The table below gives the calculated volume per atom and density of 18 crystals that contain silver, obtained with SevenNet-0 in SevenNet. The mean atomic mass column is derived from the formula and is not a result of the runs.

```
crystal               volume per atom (Å³)  mean atomic mass (u)  density (g/cm³)
K2NiAgF6 (Fm-3m)                     15.17                  35.9              3.9
KAgF3 (I4/mcm)                       16.89                  40.8              4.0
Nb4AgBiO12 (P-1)                     18.70                  48.9              4.3
Ag2GeS3 (Cmc2_1)                     23.03                  64.1              4.6
Al3Ag (P-3m1)                        16.70                  47.2              4.7
InAgS2 (I-42d)                       25.36                  71.7              4.7
LiCuAgS2 (I-4m2)                     16.51                  48.5              4.9
GaAgSeS (I2_12_12_1)                 23.90                  72.2              5.0
Cs2AgAuO2 (C2/m)                     31.85                 100.4              5.2
NaAg4P2 (R-3m)                       19.36                  73.8              6.3
YAgSeO (R3m)                         18.55                  72.9              6.5
AlAg (WC type)                       17.00                  67.4              6.6
NaTaAgSbO6 (R3)                      12.25                  53.0              7.2
CuAgSn2 (P-3m1)                      21.54                 102.2              7.9
AlCu2Ag2 (I4mm)                      14.99                  74.0              8.2
InAg2Ge (P4/mmm)                     19.89                 100.8              8.4
CoAg (R-3m)                          14.57                  83.4              9.5
NiAg3 (Cu3Au type)                   16.20                  95.6              9.8
```

In most cases a crystal with a higher density also has a higher mean atomic mass. Not every pair fits. NaTaAgSbO6 has a density of 7.2 g/cm³ and GaAgSeS one of 5.0 g/cm³, yet the mean atomic mass of NaTaAgSbO6 (53.0 u) is lower than that of GaAgSeS (72.2 u). With a volume per atom of 23.90 Å³ against 12.25 Å³ for NaTaAgSbO6, GaAgSeS ends up less dense even though its atoms are heavier.